Calculated density, net spin moment per atom and formation energy of crystals that contain manganese

Listed here are 10 crystals that contain manganese with their density, net spin moment per atom and formation energy, all calculated at the r2SCAN+rVV10 level using the unnamed plane-wave code.

| crystal | density (g/cm³) | net moment per atom (μB) | formation energy (eV/atom) |
|---|---|---|---|
| MnCo5Ni2 (I4/mmm) | 8.837 | 1.754 | -0.062 |
| MnCo5Pd2 (I4/mmm) | 9.482 | 1.753 | -0.039 |
| MnRh2Sn (Heusler) | 10.420 | 1.259 | -0.632 |
| MnFeC2O6 (R-3) | 3.916 | 0.900 | -1.619 |
| MnGa2S4 (P-3m1) | 3.719 | 0.714 | -0.974 |
| MnIn2F4 (I4/mmm) | 5.064 | 0.714 | -2.202 |
| MnAl2FeF10 (C2/m) | 3.559 | 0.643 | -3.350 |
| KNaMnCl6 (P312) | 2.245 | 0.333 | -1.656 |
| Li6MnCl8 (Fm-3m) | 2.373 | 0.333 | -2.039 |
| La2MgMnO6 (R-3) | 6.527 | 0.300 | -3.273 |

- On the whole, the net spin moment per atom is larger where the density is higher.
- Compare La2MgMnO6 and MnGa2S4: 6.527 g/cm³ against 3.719 g/cm³ for the density, but 0.300 μB against 0.714 μB for the net spin moment per atom, so the net spin moment per atom of La2MgMnO6 is smaller despite its higher density.
- Likewise, MnRh2Sn has a higher density than MnCo5Ni2 (10.420 g/cm³ and 8.837 g/cm³ respectively), although the net spin moment per atom of MnRh2Sn, 1.259 μB, is smaller than that of MnCo5Ni2, 1.754 μB.
- The highest density belongs to MnRh2Sn (10.420 g/cm³), the lowest density to KNaMnCl6 (2.245 g/cm³).